For 16 crystals of space group Pm, the formation energy and minimum direct gap were calculated with rev-vdW-DF2. The calculations were done in VASP 6.6.1. The table shows the results.

| crystal | formation energy (eV/atom) | minimum direct gap (eV) |
|---|---|---|
| Bi2Sb2Te5Se | -0.196 | 0.22 |
| Pb8Te2Se5S | -0.512 | 0.28 |
| Ge2BiSb3Te8 | -0.125 | 0.31 |
| GeBiSbTe4 | -0.141 | 0.31 |
| W2Mo2Te5S3 | -0.417 | 0.34 |
| Ge8Te2Se5S | -0.204 | 0.64 |
| Sc2BiSbTe6 | -0.693 | 0.67 |
| Sn8Te2Se5S | -0.422 | 0.75 |
| W4Te7Se | -0.105 | 0.81 |
| W2Mo2Te7Se | -0.204 | 0.83 |
| W4Te5Se3 | -0.217 | 0.90 |
| Mo4Te4Se3S | -0.476 | 0.96 |
| WSeS | -0.753 | 1.19 |
| SnPb3O4 | -1.295 | 1.66 |
| Ge3SnO4 | -1.302 | 1.67 |
| MgSnO2 | -1.925 | 1.82 |

The minimum direct gap and the formation energy seem to move in opposite directions. There may be exceptions to this. One exception can be seen when W4Te7Se is compared with Pb8Te2Se5S. W4Te7Se has the larger minimum direct gap, 0.81 eV against 0.28 eV. But its formation energy is higher, -0.105 eV/atom against -0.512 eV/atom. W4Te5Se3 and Sc2BiSbTe6 also do not follow the tendency. Of the two, W4Te5Se3 has the larger minimum direct gap, 0.90 eV compared with 0.67 eV. Its formation energy, however, is higher. It is -0.217 eV/atom for W4Te5Se3 and -0.693 eV/atom for Sc2BiSbTe6. Of all crystals in the table, MgSnO2 has the largest minimum direct gap, at 1.82 eV. Bi2Sb2Te5Se has the smallest minimum direct gap, at 0.22 eV. In the series Ge8Te2Se5S 0.64 eV, Sn8Te2Se5S 0.75 eV, Pb8Te2Se5S 0.28 eV, one element is replaced by the next one down its group. The minimum direct gap rises at some steps and falls at others.